## Shear modulus, longitudinal speed of sound, elastic constant C13 and elastic constant C11 calculated for crystals of space group P6_3/mmc

The 13 crystals of space group P6_3/mmc in the table below were treated with PBEsol in VASP, and their calculated shear modulus, longitudinal speed of sound, elastic constant C13 and elastic constant C11 are listed.

| crystal | shear modulus (GPa) | longitudinal speed of sound (km/s) | C13 (GPa) | C11 (GPa) |
|---|---|---|---|---|
| Rb3As | 4.9 | 2.4 | 4 | 19.54 |
| BaMg2 | 14.5 | 3.7 | 11 | 43.07 |
| KO | 16.2 | 4.5 | 15 | 72.48 |
| CaCd2 | 29.9 | 3.8 | 27 | 87.50 |
| BaIn2P2 | 33.4 | 4.3 | 31 | 97.57 |
| AlInS3 | 32.5 | 5.8 | 48 | 121.29 |
| Nb2SN | 37.0 | 5.5 | 184 | 179.89 |
| Nb2SiS | 71.5 | 6.5 | 169 | 222.34 |
| Ni2Sn | 43.5 | 4.8 | 80 | 257.51 |
| KTaO2 | 102.5 | 5.9 | 61 | 347.20 |
| MoN2 | 219.5 | 9.4 | 208 | 549.23 |
| TaB2 | 243.4 | 7.3 | 148 | 584.14 |
| WB2 | 231.2 | 7.2 | 201 | 609.38 |

Of the crystals considered, MoN2 has the highest longitudinal speed of sound, at 9.4 km/s, whereas Rb3As, at 2.4 km/s, has the lowest. Broadly speaking, the longitudinal speed of sound follows the shear modulus: where one is higher, the other is usually higher. This tendency is not without exceptions. Ni2Sn has a higher shear modulus than AlInS3 (43.5 GPa against 32.5 GPa), yet its longitudinal speed of sound is lower (4.8 km/s against 5.8 km/s).